## Calculated band gap and electron affinity of single layers

For this exercise, the band gap and electron affinity of 10 single layers were calculated with vdW-DF-cx, using SIESTA 5.4.2, and collected in the table below. The structures used here had first been relaxed with a different method, PBE+D3(BJ).

| crystal | band gap (eV) | electron affinity (eV) |
|---|---|---|
| WS2 | 2.0 | 3.8 |
| MnBi2Te4 | 0.8 | 3.9 |
| Bi2Te3 | 1.1 | 4.3 |
| HfS2 | 1.1 | 5.1 |
| Sb2Se3 | 0.9 | 4.3 |
| ZrHf3S8 | 1.1 | 5.2 |
| Ti2Sn3S10 | 0.9 | 5.6 |
| BiSbTeSe2 | 1.0 | 4.8 |
| PtSnSe4 | 0.9 | 4.7 |
| Sc2Te3 | 0.5 | 4.8 |

Knowing the electron affinity of a crystal in this set did not tell us much about its band gap. In this set, the electron affinity ranged from 3.8 eV for WS2 to 5.6 eV for Ti2Sn3S10.